**Calculated minimum direct gap and volume per atom of crystals of three elements**

This table summarises the minimum direct gap and volume per atom of 8 crystals of three elements. Each value comes from a rev-vdW-DF2 calculation run in VASP 6.6.1.

\begin{tabular}{lrrr}
\hline
crystal & structure & minimum direct gap (eV) & volume per atom (Å³) \\
\hline
Si3GeO8 & P2/m & 3.740 & 8.334 \\
ScNbO4 & P-4m2 & 2.010 & 10.751 \\
ScB2N3 & P6\_3/mcm & 1.119 & 13.244 \\
PdSe2O5 & C2/c & 0.824 & 14.468 \\
ZrHfS4 & C2/m & 0.794 & 22.162 \\
Mo4Te7S & Cm & 0.807 & 24.491 \\
Zn2TeSe & R3m & 0.409 & 25.983 \\
Sn6Se5S & Amm2 & 0.200 & 26.406 \\
\hline
\end{tabular}

The volume per atom and the minimum direct gap broadly move in opposite directions: crystals with a larger volume per atom mostly show a smaller minimum direct gap. Mo4Te7S and ZrHfS4 go against this tendency. Mo4Te7S has the larger volume per atom (24.491 Å³ against 22.162 Å³), yet its minimum direct gap is larger (0.807 eV against 0.794 eV). Averaged over the 3 crystals that contain oxygen, the minimum direct gap is 2.191 eV. The remaining crystals average 0.666 eV. The minimum direct gap ranges from 0.200 eV for Sn6Se5S to 3.740 eV for Si3GeO8.